Each row gives transverse speed of sound and shear modulus for one of 13 crystals of space group Cmc2_1. The values come from PBEsol calculations in the unnamed code.

| crystal | transverse speed of sound (km/s) | shear modulus (GPa) |
|---|---|---|
| TaNbN2 | 4.54 | 243 |
| ZrHf2AlN | 3.20 | 100 |
| LuTaO4 | 2.69 | 65 |
| Zn2GaNO2 | 3.13 | 57 |
| AlGa2N3 | 4.61 | 111 |
| Mg2CdSeS2 | 2.18 | 16 |
| Ba2MgAs2 | 2.18 | 22 |
| MgZrTiO5 | 3.98 | 65 |
| MoP2 | 4.73 | 136 |
| Sr2ZnAsP | 2.59 | 30 |
| InB2N3 | 5.06 | 153 |
| Ge2As2O | 2.04 | 20 |
| Hf2N2O | 1.78 | 21 |

For TaNbN2 the shear modulus is 243 GPa, the highest value here. For Mg2CdSeS2 it is 16 GPa, the lowest value. Where the transverse speed of sound is higher, the shear modulus is mostly higher too. An exception: Mg2CdSeS2 has a higher transverse speed of sound than Hf2N2O (2.18 km/s against 1.78 km/s), yet its shear modulus of 16 GPa is lower than the 21 GPa of Hf2N2O. Mean shear modulus: 24 GPa for the 3 crystals that contain arsenic, 97 GPa for the rest. Compare TaNbN2 (transverse speed of sound 4.54 km/s, shear modulus 243 GPa) with AlGa2N3 (transverse speed of sound 4.61 km/s, shear modulus 111 GPa). The transverse speeds of sound are close, the shear moduli clearly differ.